Listed here are 10 crystals that contain tellurium together with their mean nearest-neighbour distance and formation energy. The values come from rev-vdW-DF2 calculations run in VASP 6.6.1.

| crystal | structure | mean nearest-neighbour distance (Å) | formation energy (eV/atom) |
|---|---|---|---|
| Sc4Te5Se | R-3m | 2.8525 | -1.276 |
| Zr5Te4Se6 | P3m1 | 2.7648 | -1.174 |
| TiTeSe | P3m1 | 2.6218 | -0.945 |
| Zr2TiMoTe8 | P2/m | 2.8021 | -0.616 |
| Sn5TeSe8S | P3m1 | 2.7476 | -0.321 |
| GaSb3Te2Se3S | Cm | 2.7226 | -0.248 |
| Pb2Bi2Te5 | P-3m1 | 3.0960 | -0.244 |
| Sn2Bi2Te5 | R3m | 3.0696 | -0.239 |
| MoTe2 | CdI2 type | 2.7452 | -0.084 |
| P2Te2S | R-3m | 2.6603 | 0.064 |

Across these entries, the mean nearest-neighbour distance and the formation energy vary without an evident pattern between them.